# Band gap and density of crystals that contain tin

Below you'll find the band gap and density of 15 crystals that contain tin. Everything was calculated in VASP at the SCAN+rVV10 level. The mean atomic mass follows directly from the chemical formula, so no calculation was needed for it.

| crystal | band gap (eV) | mean atomic mass (u) | density (g/cm³) |
|---|---|---|---|
| BeSnP2 (I-42d) | 1.12 | 47.42 | 4.0 |
| Zn2SiSnP4 (I-4) | 1.40 | 50.18 | 4.1 |
| Ti3SnO8 (C222) | 2.82 | 32.53 | 4.5 |
| Sn2SeS3 (R-3m) | 0.97 | 68.76 | 4.7 |
| TiSnO4 (I-4m2) | 2.79 | 38.43 | 5.1 |
| BeSnAs2 (I-42d) | 0.84 | 69.39 | 5.2 |
| TiSn3O8 (C222) | 3.30 | 44.33 | 5.6 |
| SnO (Pmn2_1) | 1.59 | 67.35 | 6.0 |
| BaCaSn2O6 (P4/mmm) | 2.05 | 51.08 | 6.3 |
| CdSnSe2 (P4/mmm) | 0.00 | 97.27 | 6.5 |
| Ag3Sn (Pmmn) | 0.00 | 110.58 | 10.0 |
| InNiAuSn (P3m1) | 0.00 | 122.30 | 10.7 |
| CoSnPb (Ima2) | 0.00 | 128.28 | 11.2 |
| NiAuPdSn (P3m1) | 0.00 | 120.20 | 11.4 |
| AuPd2Sn (P4/mmm) | 0.00 | 132.13 | 13.3 |

Roughly speaking, crystals with a higher mean atomic mass tend to have a higher density too. It doesn't hold for Zn2SiSnP4 compared with TiSnO4. Its mean atomic mass is higher (50.18 u against 38.43 u), yet its density, at 4.1 g/cm³, is lower than that of TiSnO4, at 5.1 g/cm³. Even though the atoms of Zn2SiSnP4 are heavier, it is the less dense of the two, because they take up more room: 20.42 Å³ per atom against 12.57 Å³ for TiSnO4. There's a further exception with TiSn3O8 and Sn2SeS3. The mean atomic mass of Sn2SeS3 (68.76 u) is higher than that of TiSn3O8 (44.33 u), and yet the density of Sn2SeS3, 4.7 g/cm³, is lower than that of TiSn3O8, 5.6 g/cm³. Why is Sn2SeS3 less dense than TiSn3O8 when its atoms are heavier? Each atom in Sn2SeS3 occupies 24.14 Å³, compared with 13.06 Å³ in TiSn3O8, and that extra room outweighs the extra mass. The highest density in the table belongs to AuPd2Sn, at 13.3 g/cm³, and the lowest to BeSnP2, at 4.0 g/cm³.